On the formation energy and band gap of crystals of space group P1 that contain oxygen

This table holds calculated formation energy and band gap for 7 crystals of space group P1 that contain oxygen, obtained with PBE in CP2K.

```
crystal,formation energy (eV/atom),band gap (eV)
Sn4S3O5,-0.78,0.2
Li3VTe4O12,-1.37,1.9
CaAlGa3O7,-2.28,2.7
Hf2TiGeO8,-2.92,3.0
Li3NbTe4O12,-1.43,3.0
Li3TaTe4O12,-1.48,3.0
YAl6InO12,-2.77,3.4
```

Crystals with a higher formation energy mostly had a smaller band gap. One exception was Li3NbTe4O12: its formation energy was higher than that of CaAlGa3O7 (-1.43 eV/atom against -2.28 eV/atom), yet its band gap was larger (3.0 eV against 2.7 eV). For band gap, the extremes were YAl6InO12 at 3.4 eV and Sn4S3O5 at 0.2 eV.

PBE usually gives band gaps below the measured ones.